## Crystals of the CdI2 type and their computed density of states near the Fermi level and Fermi velocity

We computed density of states near the Fermi level and Fermi velocity with LDA in GPAW 26.7.0 for 11 crystals of the CdI2 type, and the table gives the results. Before these calculations, the crystal structures were relaxed with a different method, rev-vdW-DF2.

| crystal | DOS within 0.2 eV of the Fermi level (states/eV per atom) | mean Fermi velocity (×10⁵ m/s) |
|---|---|---|
| GeSe2 | 0.340 | 3.390 |
| NiTe2 | 0.558 | 5.891 |
| CoTe2 | 0.514 | 5.598 |
| PdTe2 | 0.477 | 6.861 |
| PtSe2 | 0.256 | 4.232 |
| FeCl2 | 0.827 | 1.382 |
| PtTe2 | 0.432 | 5.787 |
| CrSe2 | 0.620 | 3.410 |
| CuBr2 | 1.260 | 1.747 |
| CrS2 | 0.734 | 2.441 |
| FeI2 | 1.262 | 0.876 |

The density of states near the Fermi level runs from 0.256 states/eV per atom for PtSe2 up to 1.262 states/eV per atom for FeI2. If you compare crystals two at a time, the one with the higher Fermi velocity mostly has the lower density of states near the Fermi level.

The tendency does not hold for NiTe2 compared with GeSe2. Although the Fermi velocity of NiTe2 is higher, at 5.891 ×10⁵ m/s against 3.390 ×10⁵ m/s, its density of states near the Fermi level of 0.558 states/eV per atom is higher than the 0.340 states/eV per atom of GeSe2. A mean density of states near the Fermi level of 0.405 states/eV per atom holds for the 3 crystals that contain selenium, while the rest average 0.758 states/eV per atom. Look at NiTe2 0.558 states/eV per atom, PdTe2 0.477 states/eV per atom, PtTe2 0.432 states/eV per atom: a single element moves down its group, and the density of states near the Fermi level goes down every time.